Below are 15 crystals of space group Cm. For each, the table gives density, mean nearest-neighbour distance, band gap and formation energy as calculated with AM05 in SIESTA 5.4.2.

| crystal | density (g/cm³) | mean nearest-neighbour distance (Å) | band gap (eV) | formation energy (eV/atom) |
|---|---|---|---|---|
| PbBi3 | 10.1 | 3.133 | 0.0 | 0.080 |
| Bi3Sb | 9.1 | 3.038 | 0.0 | 0.007 |
| In2Ag2Bi | 9.6 | 3.002 | 0.0 | 0.072 |
| GeBi3 | 9.3 | 2.907 | 0.0 | 0.110 |
| Bi3As | 9.2 | 2.907 | 0.0 | 0.014 |
| Bi3P | 9.0 | 2.837 | 0.0 | 0.093 |
| GaIn5Sb6 | 5.5 | 2.786 | 0.0 | -0.099 |
| AlGa3SbAs3 | 4.9 | 2.492 | 0.4 | -0.285 |
| MgZrS3 | 3.2 | 2.483 | 0.4 | -1.397 |
| Al2In3BP6 | 3.8 | 2.296 | 0.5 | -0.181 |
| Cu6SeS5 | 5.1 | 2.216 | 0.0 | -0.097 |
| TaNb2CO2 | 10.3 | 2.214 | 0.0 | -1.290 |
| AlGaO3 | 4.8 | 1.835 | 3.0 | -2.395 |
| Mg2TiSiO6 | 3.3 | 1.784 | 3.6 | -2.824 |
| VMoH | 8.0 | 1.779 | 0.0 | -0.157 |

For mean nearest-neighbour distance, the top value is 3.133 Å, for PbBi3. The bottom value is 1.779 Å, for VMoH. There is a tendency here. Crystals with a larger mean nearest-neighbour distance usually have a higher formation energy. An example that breaks the trend is Bi3Sb, whose mean nearest-neighbour distance of 3.038 Å is larger than the 2.837 Å of Bi3P, but whose formation energy of 0.007 eV/atom is lower than the 0.093 eV/atom of Bi3P. MgZrS3 against VMoH is likewise an exception. Mean nearest-neighbour distance: 2.483 Å for MgZrS3, 1.779 Å for VMoH. Formation energy: -1.397 eV/atom for MgZrS3, -0.157 eV/atom for VMoH. So MgZrS3 has the larger mean nearest-neighbour distance but the lower formation energy. The mean nearest-neighbour distance is almost equal for Cu6SeS5 (2.216 Å) and TaNb2CO2 (2.214 Å). The formation energy is not: -0.097 eV/atom against -1.290 eV/atom. Band gaps here are from AM05, which usually underestimates them.